This table gathers 10 crystals of space group C2 and gives the minimum direct gap, formation energy, effective hole mass and effective electron mass of each, as r2SCAN predicts them in VASP.

| crystal | minimum direct gap (eV) | formation energy (eV/atom) | hole mass (mₑ) | electron mass (mₑ) |
|---|---|---|---|---|
| Mg6TeS5 | 3.190 | -1.529 | 1.04 | 0.30 |
| Si4Se7S | 2.950 | -0.534 | 1.05 | 0.51 |
| SiGeSn2Se4S4 | 2.263 | -0.455 | 0.86 | 0.37 |
| Zn6TeS5 | 2.184 | -0.882 | 0.40 | 0.19 |
| TaNbAg2O6 | 1.951 | -2.141 | 1.34 | 0.82 |
| Cd4P6ICl | 1.851 | -0.418 | 0.53 | 0.33 |
| Al8Ga2Sb5AsP4 | 1.095 | -0.387 | 0.23 | 0.24 |
| Al3GaOs2 | 1.077 | -0.547 | 0.19 | 0.55 |
| Sc6AlGaN8 | 0.958 | -1.804 | 0.48 | 0.34 |
| Al2In4Sb3As3 | 0.588 | -0.339 | 0.10 | 0.05 |

Where the minimum direct gap is larger, the effective hole mass tends to be larger too. Compare Mg6TeS5 with TaNbAg2O6. The minimum direct gap is larger for Mg6TeS5, 3.190 eV against 1.951 eV, and still the effective hole mass of Mg6TeS5 is smaller: 1.04 mₑ against 1.34 mₑ. The minimum direct gap ranges from 0.588 eV for Al2In4Sb3As3 up to 3.190 eV for Mg6TeS5. On average, the minimum direct gap comes to 0.929 eV for the 4 crystals that contain aluminium and to 2.398 eV for the rest.